**Elastic constant C44, elastic constant C13, mean nearest-neighbour distance and shear modulus across a set of crystals of space group P6_3mc**

The table lists the elastic constant C44, elastic constant C13, mean nearest-neighbour distance and shear modulus of 7 crystals of space group P6_3mc, all calculated with LDA in CP2K 2026.2.

```
crystal	C44 (GPa)	C13 (GPa)	mean nearest-neighbour distance (Å)	shear modulus (GPa)
HgZnTe2	16.40	32.57	2.659	19
SnSe2	13.25	21.20	2.701	22
RbSnAs	19.60	18.36	2.907	19
SnS2	14.00	17.74	2.556	27
MoTeSe	20.79	14.82	2.584	36
In2TeSe	7.76	13.40	2.719	13
ZnPbTe2	5.33	12.26	2.706	11
```

The largest mean nearest-neighbour distance in the table belongs to RbSnAs (2.907 Å), the smallest to SnS2 (2.556 Å). Taken over the whole table, a smaller mean nearest-neighbour distance is mostly found together with a higher shear modulus. The tendency does not hold for RbSnAs and ZnPbTe2. Of the two, RbSnAs has the higher shear modulus (19 GPa against 11 GPa), while its mean nearest-neighbour distance is larger: 2.907 Å against 2.706 Å.